The table lists the maximum shift of a host atom, defect formation energy, outward shift of the neighbours and density of states near the Fermi level of 10 point defects in crystals that contain zinc, calculated with PBEsol in the unnamed code.

| crystal | crystal structure | defect | max. shift of a host atom (Å) | defect formation energy (eV) | mean outward shift of neighbours (Å) | DOS within 0.4 eV of the Fermi level (states/eV per atom) |
|---|---|---|---|---|---|---|
| Ba3Zn2Au2P4 | P-3m1 | Au vacancy, cell of 32 atoms | 0.16 | 0.96 | 0.01 | 0.13 |
| ZnCu | R-3m | Cu-on-Zn antisite, cell of 32 atoms | 0.04 | -0.14 | -0.02 | 0.28 |
| ZnCu7 | P2/m | Cu vacancy (site 3 of 5), cell of 31 atoms | 0.04 | 1.29 | -0.02 | 0.31 |
| Zn2NiCu | Pmmm | Zn vacancy, cell of 31 atoms | 0.16 | 1.59 | -0.04 | 0.39 |
| Zn3Al2Pt3 | Pm | Zn vacancy (next to 3 Al, 6 Pt and 4 Zn), cell of 31 atoms | 0.14 | 1.03 | -0.04 | 0.31 |
| Ti2ZnSn | Pmmm | Sn vacancy, cell of 31 atoms | 0.15 | 2.28 | -0.05 | 0.88 |
| LaYZn5Pd5 | P3m1 | Pd vacancy (next to 6 Pd and 2 Zn), cell of 35 atoms | 0.25 | 1.82 | -0.13 | 0.44 |
| BaMg2Zn2Si3 | P-4m2 | Si vacancy (5-fold site), cell of 31 atoms | 0.49 | 1.29 | -0.13 | 0.22 |
| ThZn4 | I4/mmm | Zn vacancy (5-fold site), −1.5% biaxial strain in the (001) plane, cell of 24 atoms | 0.36 | 1.08 | -0.25 | 0.67 |
| La2ZnPd2Sn | Pc | Sn vacancy, cell of 23 atoms | 0.65 | 2.15 | -0.31 | 0.70 |

The density of states near the Fermi level is highest for the Sn vacancy in Ti2ZnSn (0.88 states/eV per atom) and lowest for the Au vacancy in Ba3Zn2Au2P4 (0.13 states/eV per atom). Crystals with a higher density of states near the Fermi level tend to have a higher defect formation energy as well. The Zn vacancy in Zn3Al2Pt3 departs from this trend. Its density of states near the Fermi level is higher than that of the Si vacancy in BaMg2Zn2Si3 (0.31 states/eV per atom against 0.22 states/eV per atom), yet its defect formation energy is lower (1.03 eV against 1.29 eV). Defect energies are for neutral defects, with atoms exchanged with the pure elements.